**Crystals of space group Pn-3m: Poisson's ratio, lattice parameter a, shear modulus and density**

Below are Poisson's ratio, lattice parameter a, shear modulus and density for 7 crystals of space group Pn-3m, as obtained from calculations with MACE-MPA-0 in MACE.

```
crystal   Poisson's ratio  a (Å)  shear modulus (GPa)  density (g/cm³)
Ag2O                 0.47   4.83                    4              6.8
Cu2O                 0.46   4.29                    9              6.0
Hg3P2                0.38   6.35                   12              8.6
AlGa3Au2             0.38   6.16                   20              9.0
Al3GaPt2             0.37   5.95                   31              8.5
Ni2Si3Ge             0.36   5.53                   43              5.4
Zr2HO3               0.35   5.10                   72              5.8
```

Of all entries, Ag2O shows the highest Poisson's ratio (0.47) and Zr2HO3 the lowest (0.35). Where the Poisson's ratio is higher, the shear modulus is usually lower. Averaged over the 3 entries that contain oxygen, the Poisson's ratio is 0.43, compared with 0.37 for the rest.